Listed here are 12 crystals of space group P-3m1 together with their minimum optical phonon frequency, density and elastic constant C12, which were computed with HSE06 using the unnamed plane-wave code. The column of mean atomic masses is taken from the formulas and does not come from the calculations.

```
crystal,mean atomic mass (u),min. optical phonon at Γ (cm⁻¹),density (g/cm³),C12 (GPa)
Ta2VC3,74.81,105.4,12.09,167
Y2S3,54.80,91.3,3.90,67
TiAlWC,67.67,90.5,8.44,64
ZrTiC2,40.78,111.0,5.91,129
Zr2VC3,44.90,132.4,6.54,138
Al3Co2,39.76,211.8,5.02,108
ZrNbC2,52.04,101.6,7.26,129
Y3Mg2Al,57.05,95.9,3.65,28
Y2O3,45.16,140.8,5.58,149
Y3Mg2Sn,72.34,79.5,4.52,30
Y3Mg2Zn,63.45,78.5,4.03,26
AlCo2Ge2,58.02,158.0,7.41,73
```

Among the entries, Ta2VC3 has the highest elastic constant C12 at 167 GPa, while Y3Mg2Zn has the lowest, at 26 GPa. The elastic constant C12 and the minimum optical phonon frequency tend to rise together: where the elastic constant C12 is higher, the minimum optical phonon frequency is mostly higher too. This is not without exceptions. Ta2VC3, whose elastic constant C12 of 167 GPa is higher than that of Al3Co2 (108 GPa), has a minimum optical phonon frequency of 105.4 cm⁻¹, which is lower than the 211.8 cm⁻¹ of Al3Co2. A mean elastic constant C12 of 28 GPa is found for the 3 crystals that contain magnesium, against 114 GPa for all other entries.